Computed maximum zone-centre phonon frequency without LO shift, Young's modulus and bulk modulus of selected crystals of space group Imma

The table lists the maximum zone-centre phonon frequency without LO shift, Young's modulus and bulk modulus of 10 crystals of space group Imma, calculated with PET-MAD-S 1.6 in UPET 0.3.1.

| crystal | max. phonon at Γ, no LO shift (cm⁻¹) | Young's modulus (GPa) | bulk modulus (GPa) |
|---|---|---|---|
| NbMo | 211 | 157.57 | 151 |
| AlCuAg | 325 | 93.26 | 98 |
| MgCuAg | 280 | 100.55 | 84 |
| LiCuAu | 311 | 102.66 | 78 |
| PtMoS4 | 370 | 68.52 | 56 |
| PtSnS4 | 333 | 72.81 | 47 |
| TiSnS4 | 366 | 72.95 | 46 |
| HfTiSe4 | 282 | 70.51 | 44 |
| PtSnSe4 | 217 | 58.94 | 40 |
| PtSnTe4 | 171 | 39.65 | 27 |

The maximum zone-centre phonon frequency without LO shift ranges from 171 cm⁻¹ for PtSnTe4 to 370 cm⁻¹ for PtMoS4. No correlation between maximum zone-centre phonon frequency without LO shift and bulk modulus can be identified from these values. The maximum zone-centre phonon frequency without LO shift averages 356 cm⁻¹ over the 3 entries that contain sulfur and 257 cm⁻¹ over all other entries. The maximum zone-centre phonon frequency without LO shift decreases steadily in the series PtSnS4 333 cm⁻¹, PtSnSe4 217 cm⁻¹, PtSnTe4 171 cm⁻¹.